Here are the surface energy, net spin moment per atom and density of states near the Fermi level I got for 9 films that contain arsenic. All values were calculated in the unnamed code with PBEsol.

<table>
<tr><th>crystal</th><th>crystal structure</th><th>film</th><th>surface energy (J/m²)</th><th>net moment per atom (μB)</th><th>DOS within 0.2 eV of the Fermi level (states/eV per atom)</th></tr>
<tr><td>KMnCoAs2(100)</td><td>I-4m2</td><td>3.8 Å</td><td>1.017</td><td>0.9</td><td>0.50</td></tr>
<tr><td>LaMnAs(100)</td><td>P4/nmm</td><td>8.0 Å</td><td>1.026</td><td>0.5</td><td>0.90</td></tr>
<tr><td>Fe2As(001)</td><td>P4/nmm</td><td>17.3 Å</td><td>1.061</td><td>1.1</td><td>0.89</td></tr>
<tr><td>BaCr2As2(101)</td><td>I4/mmm</td><td>11.4 Å</td><td>1.108</td><td>0.9</td><td>0.84</td></tr>
<tr><td>MnGaFeAs(001)</td><td>P2_1</td><td>4.7 Å</td><td>1.218</td><td>1.2</td><td>0.57</td></tr>
<tr><td>EuFe2As2(101)</td><td>I4/mmm</td><td>3.7 Å</td><td>1.398</td><td>2.1</td><td>2.13</td></tr>
<tr><td>ThCo2As2(100)</td><td>P4/nmm</td><td>6.2 Å</td><td>1.551</td><td>0.1</td><td>0.95</td></tr>
<tr><td>CaFe2As2(100)</td><td>I4/mmm</td><td>7.9 Å</td><td>1.593</td><td>0.4</td><td>0.81</td></tr>
<tr><td>MnCrAs2(010)</td><td>Pmc2_1</td><td>6.1 Å</td><td>2.280</td><td>1.2</td><td>0.72</td></tr>
</table>

In this table the net spin moment per atom and the density of states near the Fermi level showed no clear relation. Of all the crystals in the table, EuFe2As2(101) came out with the largest net spin moment per atom, 2.1 μB, while ThCo2As2(100) came out with the smallest net spin moment per atom, 0.1 μB.